**Table of minimum optical phonon frequency and elastic constant C13 for crystals of space group R3m**

Calculated minimum optical phonon frequency and elastic constant C13 of 10 crystals of space group R3m (PET-OMAD-S+D3(BJ), UPET).

<table>
<tr><th>crystal</th><th>min. optical phonon at Γ (cm⁻¹)</th><th>C13 (GPa)</th></tr>
<tr><td>Sc2AlGa2N5</td><td>111</td><td>101.0</td></tr>
<tr><td>ScAl2GaN4</td><td>140</td><td>83.1</td></tr>
<tr><td>Y2Al2Ga3N7</td><td>64</td><td>81.6</td></tr>
<tr><td>MgSnN2</td><td>120</td><td>66.2</td></tr>
<tr><td>Al4InP5</td><td>47</td><td>48.5</td></tr>
<tr><td>Zn7Se3S4</td><td>30</td><td>45.7</td></tr>
<tr><td>Al7Sb2As5</td><td>33</td><td>37.5</td></tr>
<tr><td>In7Sb2As5</td><td>22</td><td>34.9</td></tr>
<tr><td>Ga7Sb2As5</td><td>29</td><td>34.0</td></tr>
<tr><td>ScBi2SbS6</td><td>26</td><td>28.6</td></tr>
</table>

Of all entries, ScAl2GaN4 has the highest minimum optical phonon frequency and In7Sb2As5 the lowest minimum optical phonon frequency, at 140 cm⁻¹ and 22 cm⁻¹. A higher elastic constant C13 tends to go with a higher minimum optical phonon frequency, with some exceptions. Sc2AlGa2N5 is an exception: its elastic constant C13 is higher than that of ScAl2GaN4 (101.0 GPa against 83.1 GPa), yet its minimum optical phonon frequency is lower (111 cm⁻¹ against 140 cm⁻¹).